The ionisation energy, electron affinity and minimum direct gap of films that contain indium from calculation

We calculated the ionisation energy, electron affinity and minimum direct gap of 9 films that contain indium with HSE06, using VASP, and collected the results in the table below. Structural relaxation had been performed beforehand with PBE.

```
crystal	crystal structure	film	ionisation energy (eV)	electron affinity (eV)	minimum direct gap (eV)
Sc2InN3(10-10)	P-3m1	11.3 Å	4.14	3.3	0.9
In4BiSbP2(11-20)	–	9 Å, Bi at the surface	4.94	3.6	1.4
In2BiP(110)	–	10 Å, P at the surface	4.96	4.7	0.3
GaIn2Sb3(100)	I-4m2	4.6 Å	5.19	3.8	1.3
Al4InSb5(100)	Imm2	8.9 Å	5.25	3.8	1.4
InAlSb2(11-20)	P3m1	9.1 Å	5.27	3.7	1.9
GaInAsP(11-20)	R3m	6.2 Å	5.49	4.4	1.3
In2PN(11-20)	P3m1	5.8 Å	5.69	4.4	1.5
In2Ge2O7(110)	C2/m	10.6 Å	8.62	5.5	3.3
```

In general, a larger electron affinity went together with a higher ionisation energy, although not in every case. One deviation concerned In2BiP(110) and InAlSb2(11-20). Although In2BiP(110) had the larger electron affinity, with 4.7 eV against 3.7 eV, its ionisation energy (4.96 eV) was lower than that of InAlSb2(11-20) (5.27 eV).